The table lists the maximum atomic spin moment and volume per atom of 16 crystals of space group Fddd, calculated with PBE+U in VASP 6.6.1. Unlike the other columns, the mean atomic mass is determined by the composition alone and does not come from the calculations.

| crystal | mean atomic mass (u) | max. spin moment of an atom (μB) | volume per atom (Å³) |
|---|---|---|---|
| ZnNi2P2O8 | 29 | 1.79 | 11.4 |
| Mn2CdP2O10 | 30 | 3.62 | 11.4 |
| K3Mn2O4 | 32 | 4.30 | 17.2 |
| Na3Mn2BiO6 | 40 | 4.60 | 12.6 |
| CsK2Mn2O4 | 43 | 4.33 | 18.4 |
| Mg2VAg3O6 | 43 | 0.00 | 11.7 |
| NaTlFeO3 | 55 | 4.22 | 12.9 |
| Fe2Ag4O5 | 57 | 4.20 | 13.8 |
| Eu4MgSi2N6 | 59 | 6.74 | 15.5 |
| EuNi2Ge4 | 80 | 6.73 | 20.4 |
| Eu2CdSi3 | 83 | 6.75 | 24.0 |
| EuHg2P4 | 97 | 6.76 | 23.7 |
| Gd2TlSi3 | 101 | 6.94 | 22.3 |
| EuIr2C2 | 112 | 6.71 | 14.7 |
| GdOs2C2 | 112 | 6.93 | 14.1 |
| EuAu2B2 | 114 | 6.71 | 17.0 |

The largest maximum atomic spin moment in the table is found for Gd2TlSi3 (6.94 μB), the smallest for Mg2VAg3O6 (0.00 μB). In general, a higher mean atomic mass goes with a larger maximum atomic spin moment in this table, although the relation does not hold for every pair. One deviation is found for Fe2Ag4O5 and Na3Mn2BiO6. The mean atomic mass is 57 u for Fe2Ag4O5 and 40 u for Na3Mn2BiO6, while the maximum atomic spin moment is 4.20 μB and 4.60 μB, so the maximum atomic spin moment of Fe2Ag4O5 is smaller despite its higher mean atomic mass. When the table is divided into the 8 crystals that contain oxygen and the rest, mean values of the maximum atomic spin moment of 3.38 μB and 6.78 μB are found. Calculations of this kind do not show whether all of these crystals can be made. Some of them exist only on paper.